Here we compare 18 point defects in crystals that contain oxygen. For each one the table gives the gap between filled and empty levels and defect formation energy. The values come from r2SCAN calculations in VASP 6.6.1.

| crystal | crystal structure | defect | gap between filled and empty levels (eV) | defect formation energy (eV) |
|---|---|---|---|---|
| ThSiO4 | I4_1/amd | Th vacancy, cell of 35 atoms | 0.30 | 20.167 |
| LuScSi2O7 | C2 | Si vacancy, cell of 32 atoms | 1.00 | 15.625 |
| CsSbP2O8 | P-3 | P vacancy, cell of 35 atoms | 1.76 | 12.005 |
| Cd2SnO4 | Pbam | Sn vacancy, cell of 27 atoms | 0.00 | 11.316 |
| Sr2ZrTiO6 | I4/m | Sr vacancy, cell of 39 atoms | 0.00 | 9.519 |
| MgZnO2 | Cm | Mg vacancy (site 1 of 2), cell of 35 atoms | 0.00 | 8.759 |
| Ba3CaRu2O9 | P6_3/mmc | Ru vacancy, cell of 29 atoms | 0.00 | 8.681 |
| MgZn3O4 | Amm2 | Zn vacancy (site 2 of 2), cell of 31 atoms | 0.00 | 6.143 |
| Ba2LaTaO6 | R-3 | Ta interstitial, cell of 31 atoms | 0.65 | 6.119 |
| MgZnSiO4 | Imma | O vacancy (next to 1 Mg, 1 Si and 2 Zn), cell of 27 atoms | 1.75 | 5.668 |
| Na2Zn2O3 | P2_1/c | Zn vacancy, cell of 27 atoms | 0.04 | 5.198 |
| SiGeO4 | C222_1 | O vacancy (site 1 of 2), cell of 23 atoms | 5.18 | 4.240 |
| YAlO3 | Pnma | Al-on-Y antisite, cell of 40 atoms | 5.84 | 3.869 |
| Ta2O5 | Cmmm | Au interstitial, cell of 29 atoms | 0.00 | 3.577 |
| MgZnCdO3 | P2_1/m | O interstitial, cell of 25 atoms | 1.72 | 1.907 |
| Na6S5O | P31m | S vacancy (site 2 of 3), cell of 35 atoms | 1.66 | 0.552 |
| YNbO4 | P2_1 | Li interstitial, cell of 25 atoms | 0.25 | -0.244 |
| Ba2TiPbO6 | P4mm | F interstitial, cell of 31 atoms | 0.00 | -0.423 |

We find no clear link between the gap between filled and empty levels and the defect formation energy in these crystals. We treat the defects as neutral. The energies refer to atoms exchanged with the pure elements.